For 16 crystals that contain iodine, we calculated the minimum direct gaps with r2SCAN, using GPAW 26.7.0, and the results are collected in the table below. The column for mean atomic mass is derived from each formula and does not depend on the calculations.

| crystal | structure | mean atomic mass (u) | minimum direct gap (eV) |
|---|---|---|---|
| CsSnI3 | cubic perovskite | 126.46 | 0.49 |
| Cu4ICl3 | P-43m | 60.93 | 0.98 |
| Ag5I4F | I4/mmm | 106.59 | 1.42 |
| CuI | wurtzite | 95.22 | 1.67 |
| CsSbI4 | Cmmm | 127.05 | 1.70 |
| CsPbI3 | P4/mbm | 144.16 | 1.79 |
| NaIO4 | I4_1/a | 35.65 | 2.53 |
| KICl2 | R-3m | 59.22 | 2.63 |
| Hg2IBr | I4mm | 152.00 | 2.72 |
| TlPbI3 | Pnma | 158.46 | 2.82 |
| Hg2ICl | I4mm | 140.88 | 2.91 |
| K2AgI3 | P-3m1 | 94.46 | 3.09 |
| Hg2IF | I4mm | 136.77 | 3.09 |
| KIF4 | I4/mcm | 40.33 | 3.41 |
| Rb2ICl | P4/mmm | 83.32 | 4.22 |
| K2ICl | P4/mmm | 60.14 | 4.91 |

The minimum direct gap ranges from 0.49 eV for CsSnI3 up to 4.91 eV for K2ICl. Sorting the crystals by mean atomic mass brings no visible order to their minimum direct gap. For the 3 crystals that contain caesium, the mean minimum direct gap comes to 1.33 eV, against 2.80 eV for all others.